### Mean nearest-neighbour distance and density across a set of crystals that contain gallium

Using GPAW with LDA, the mean nearest-neighbour distance and density were calculated for 13 crystals that contain gallium, and the results are collected in the table below. The column with the mean atomic mass follows from the formula alone and is not a calculated result.

| crystal | structure | mean nearest-neighbour distance (Å) | density (g/cm³) | mean atomic mass (u) |
|---|---|---|---|---|
| GaBiTeO6 | P312 | 1.971 | 7.4 | 56 |
| LiGaS2 | I-42d | 2.302 | 3.0 | 35 |
| AlGaIn2As2P2 | Fmm2 | 2.431 | 4.8 | 67 |
| Ga3AlAs4 | P-43m | 2.437 | 5.0 | 67 |
| Ga3AlAs4 | P-4m2 | 2.438 | 5.0 | 67 |
| Ga2In2As3P | Pm | 2.446 | 5.4 | 78 |
| Ga2GeTe | R3m | 2.491 | 5.5 | 85 |
| MnGaPt | P6_3/mmc | 2.515 | 12.9 | 107 |
| GaSb | P4_2/mnm | 2.606 | 5.4 | 96 |
| GaTlSe2 | I4/mcm | 2.611 | 7.4 | 108 |
| Ga2InSb3 | I-4m2 | 2.656 | 5.8 | 103 |
| GaSb | NiAs type | 2.835 | 7.0 | 96 |
| GaTe | rock salt | 2.872 | 6.9 | 99 |

When the crystals are compared, those with a higher mean atomic mass usually also show a higher density, though there may be exceptions. GaSb (P4_2/mnm) and GaBiTeO6 go against this tendency. GaSb (P4_2/mnm) has the higher mean atomic mass of the two (96 u against 56 u), but its density (5.4 g/cm³) is lower than that of GaBiTeO6 (7.4 g/cm³). Each atom in GaSb (P4_2/mnm) occupies 29.20 Å³, while in GaBiTeO6 it occupies 12.51 Å³. Since density is the mean atomic mass over the volume per atom, this extra space makes GaSb (P4_2/mnm) less dense than GaBiTeO6, even though its atoms are heavier.